Using MACE at the MACE-MPA-0 level, I obtained the volume per atom, formation energy and density of 13 crystals that contain oxygen, as listed below. The column of mean atomic mass needs no calculation, since the formula determines it.

| crystal | volume per atom (Å³) | formation energy (eV/atom) | density (g/cm³) | mean atomic mass (u) |
|---|---|---|---|---|
| Li3PO4 (Pnma) | 10.33 | −2.54 | 2.3 | 14 |
| MgCu2O4 (I4_1/a) | 10.06 | −1.25 | 5.1 | 31 |
| SrCaZrTiO6 (Pmm2) | 13.88 | −3.29 | 4.3 | 36 |
| HfZnSi2O7 (C2) | 11.92 | −2.90 | 5.2 | 37 |
| YNbO4 (I-4m2) | 15.35 | −3.17 | 4.4 | 41 |
| BaSr2Nb3O9 (P-3m1) | 13.81 | −2.91 | 5.9 | 49 |
| LaTiAlPbO6 (P4/nmm) | 11.90 | −2.92 | 7.2 | 52 |
| LaYO3 (P-3m1) | 15.22 | −3.60 | 6.0 | 55 |
| Ba3Ru2SnO9 (P-3m1) | 13.94 | −1.99 | 7.0 | 58 |
| SrRu2PbO6 (Fm-3m) | 12.78 | −1.46 | 7.7 | 59 |
| CaHfSnPbO6 (Pmm2) | 14.13 | −2.49 | 7.5 | 64 |
| Ta2Pb2O7 (Fd-3m) | 14.33 | −2.43 | 9.4 | 81 |
| SnPb3O4 (I4mm) | 22.04 | −1.31 | 7.6 | 101 |

Among these crystals, the volume per atom of SnPb3O4 is largest, at 22.04 Å³, while that of MgCu2O4 is smallest, at 10.06 Å³. Crystals with a higher mean atomic mass mostly have a larger volume per atom as well. The tendency does not hold for SrRu2PbO6 and YNbO4: although the mean atomic mass of SrRu2PbO6 (59 u) is higher than that of YNbO4 (41 u), the volume per atom of SrRu2PbO6 (12.78 Å³) is smaller than that of YNbO4 (15.35 Å³). Averaged over the 3 crystals that contain tin, the volume per atom is 16.70 Å³. The remaining crystals average 12.96 Å³.